Computed density of states near the Fermi level, Poisson's ratio, basal-plane Drude plasma energy and basal-plane product of resistivity and mean free path for crystals that contain platinum

Calculation setup: PBEsol, code VASP 6.6.1. The table gives density of states near the Fermi level, Poisson's ratio, basal-plane Drude plasma energy and basal-plane product of resistivity and mean free path for 12 crystals that contain platinum.

| crystal | structure | DOS within 0.2 eV of the Fermi level (states/eV per atom) | Poisson's ratio | basal-plane Drude plasma energy (eV) | basal-plane product of resistivity and mean free path (×10⁻¹⁶ Ω m²) |
|---|---|---|---|---|---|
| HfPtRuSi2 | I-4m2 | 0.35 | 0.3084 | 4.385 | 16.3 |
| TaAlPt2 | P4/mmm | 0.65 | 0.3678 | 5.986 | 8.2 |
| Ga3Pt2 | P-3m1 | 0.23 | 0.3664 | 5.665 | 14.4 |
| Al2CoPt | P4/mmm | 0.37 | 0.3424 | 6.241 | 9.9 |
| CoNiPt | P3m1 | 1.16 | 0.2979 | 7.177 | 5.1 |
| AlPt | R-3m | 0.27 | 0.3542 | 6.050 | 13.5 |
| NbAlPtRu | P4mm | 0.72 | 0.3270 | 5.114 | 8.4 |
| PtRu | P4/mmm | 1.34 | 0.2757 | 8.627 | 4.0 |
| TaAlCoPt | P4mm | 0.57 | 0.2948 | 4.704 | 11.1 |
| InCuPt2 | P4/mmm | 0.26 | 0.3407 | 4.491 | 18.4 |
| CoPt | P4/mmm | 1.11 | 0.2866 | 7.275 | 5.5 |
| NbCuPtRu | P4mm | 0.32 | 0.3436 | 2.895 | 27.3 |

- Crystals with a higher Poisson's ratio tend to have a lower density of states near the Fermi level, though not without exceptions.
- Compare TaAlPt2 with InCuPt2: Poisson's ratio 0.3678 against 0.3407, so TaAlPt2 has the higher Poisson's ratio. Its density of states near the Fermi level, 0.65 states/eV per atom, is still higher than the 0.26 states/eV per atom of InCuPt2.
- Of all entries, TaAlPt2 has the highest Poisson's ratio, at 0.3678. PtRu has the lowest, at 0.2757.
- For the 4 entries that contain cobalt, the average Poisson's ratio comes to 0.3054, and for the remainder to 0.3355.
- With Poisson's ratio at 0.2979 and 0.2948, CoNiPt and TaAlCoPt are almost equal there, yet their density of states near the Fermi level differs: 1.16 states/eV per atom against 0.57 states/eV per atom.